# Summary of minimum direct gaps for crystals that contain germanium

Calculations with RPBE in VASP gave the minimum direct gaps listed here for 10 crystals that contain germanium. Before these calculations, the crystal structures were relaxed with PBEsol. The mean atomic mass needed no calculation beyond the formula.

```
crystal,minimum direct gap (eV),mean atomic mass (u)
In2Ag2GeS6 (Cc),0.993,64.58
Ge2SeS (Cm),0.287,64.07
Ge2N2O (Cmc2_1),2.954,37.85
Ge3N4 (P6_3/m),2.215,39.13
Si3Ge5 (P3m1),0.404,55.93
TiGe2O6 (C2),4.264,32.12
SiGe (Imm2),0.400,50.36
MgGeO3 (R-3),4.221,28.99
MgGeO3 (C2/c),2.931,28.99
ZrHfGe2O6 (Pmm2),1.970,51.10
```

TiGe2O6 had the largest minimum direct gap, 4.264 eV, and Ge2SeS the smallest, 0.287 eV. On the whole, the mean atomic mass fell as the minimum direct gap rose, though not in every case. A counterexample was In2Ag2GeS6 compared with SiGe. Its minimum direct gap of 0.993 eV exceeded the 0.400 eV of SiGe, but its mean atomic mass of 64.58 u was higher than the 50.36 u of SiGe. For the crystals that contain oxygen, 5 in all, the mean minimum direct gap came to 3.268 eV. The others averaged 0.860 eV.